Net spin moment per atom and density of states near the Fermi level of sheets that contain sulfur: calculated values

For 6 sheets that contain sulfur, the net spin moment per atom and density of states near the Fermi level given here were obtained from calculations with LDA, performed in GPAW. The crystal structures used in these calculations had previously been relaxed with rev-vdW-DF2.

```
crystal            form  net moment per atom (μB)  DOS within 0.2 eV of the Fermi level (states/eV per atom)
Ga2FeS4    single layer                     0.526                                                      0.667
MnFeP2S6   single layer                     0.804                                                      0.884
CrSbS3         3 layers                     0.592                                                      0.474
HfVTe2S2   single layer                     0.184                                                      0.685
HfCrTe2S2  single layer                     0.408                                                      0.406
MnSeS          2 layers                     0.867                                                      0.511
```

Of all the entries, MnSeS shows the largest net spin moment per atom (0.867 μB), while HfVTe2S2 shows the smallest net spin moment per atom (0.184 μB). In the present set, the density of states near the Fermi level offers no clear indication of the net spin moment per atom.